The maximum gap near the Fermi level and maximum atomic spin moment of 11 point defects in crystals that contain silicon are listed in the table below. All values were calculated with PBE+D3 in CP2K 2026.2. The calculations were carried out on structures that had already been relaxed with PBEsol.

```
crystal	crystal structure	defect	max. gap near the Fermi level (eV)	max. spin moment of an atom (μB)
Si3SnO8	C2	Si vacancy (site 2 of 2), cell of 23 atoms	2.3	0.9
Si3N4	P6_3/m	close pair of C dopants, cell of 28 atoms	2.3	0.9
Si2GeO6	C2	Li interstitial, cell of 37 atoms	3.6	0.8
SnSiO4	P2	8.33% N	1.4	0.7
ZnSi2SnO7	C2	Sb-doped, cell of 33 atoms	1.9	0.5
Si3Ge3N8	Pm	Sb-doped, cell of 28 atoms	1.6	0.4
MgSiN2	I-42d	N vacancy, cell of 31 atoms	1.9	0.4
Si2GeN4	Pm	6.25% S	1.5	0.4
Si2SnO6	C2	Ga-doped, cell of 36 atoms	3.4	0.2
SiO2	P4_12_12	Ga-doped, cell of 24 atoms	5.8	0.2
SiC	zinc blende	C interstitial, cell of 55 atoms	1.3	0.0
```

Values of the maximum gap near the Fermi level range from 1.3 eV for the C interstitial in SiC to 5.8 eV for Ga-doped SiO2. When the crystals are compared by maximum atomic spin moment, no consistent pattern in the maximum gap near the Fermi level emerges. A mean maximum gap near the Fermi level of 3.1 eV is obtained for the 6 crystals that contain oxygen, and one of 1.7 eV for the rest.